Table of maximum shift of a host atom, defect formation energy and outward shift of the neighbours for point defects in crystals that contain germanium

This table contains 8 point defects in crystals that contain germanium. Their maximum shift of a host atom, defect formation energy and outward shift of the neighbours were not taken from experiment but calculated with PET-MAD-S 1.6 in UPET 0.3.1.

```
crystal       crystal structure                                                            defect  max. shift of a host atom (Å)  defect formation energy (eV)  mean outward shift of neighbours (Å)
Ti3TaSi2Ge2                Pmmm                               Ti-on-Ta antisite, cell of 32 atoms                          0.030                        −0.857                                   0.0
Si3Ge7                      R3m                 Ge-on-Si antisite (site 2 of 3), cell of 30 atoms                          0.047                        −0.060                                   0.0
SnGeSiC                    P3m1                               Sn-on-Ge antisite, cell of 36 atoms                          0.152                         1.076                                   0.1
Nb2Mo2Si5Ge3               Amm2  Si vacancy (next to 1 Ge, 3 Mo, 2 Nb and 4 Si), cell of 35 atoms                          0.111                         2.426                                   0.0
SiGe6Sn                    P3m1                        Ge vacancy (site 2 of 6), cell of 31 atoms                          0.306                         2.660                                  −0.3
Si3Ge4Sn                  P-43m                                      Sn vacancy, cell of 31 atoms                          0.446                         2.781                                  −0.4
NbGe2                    P6_222                                      Nb vacancy, cell of 26 atoms                          0.156                         2.827                                   0.0
TiPtGe             half-Heusler                                      Pt vacancy, cell of 23 atoms                          0.269                         3.502                                  −0.2
```

- In general, a larger outward shift of the neighbours goes with a smaller maximum shift of a host atom in this table, although the relation does not hold for every pair.
- One deviation is found for the Sn-on-Ge antisite in SnGeSiC and the Ti-on-Ta antisite in Ti3TaSi2Ge2. The outward shift of the neighbours is 0.1 Å for the Sn-on-Ge antisite in SnGeSiC and 0.0 Å for the Ti-on-Ta antisite in Ti3TaSi2Ge2, while the maximum shift of a host atom is 0.152 Å and 0.030 Å, so the maximum shift of a host atom of the Sn-on-Ge antisite in SnGeSiC is larger despite its larger outward shift of the neighbours.
- Of all entries, the Sn-on-Ge antisite in SnGeSiC has the largest outward shift of the neighbours, at 0.1 Å, and the Sn vacancy in Si3Ge4Sn the smallest, at −0.4 Å.
- A mean outward shift of the neighbours of −0.2 Å is obtained for the 3 crystals that contain tin, compared with 0.0 Å for the others.

Defects are modelled as neutral. The atoms added or removed are exchanged with the pure elements in the energies given.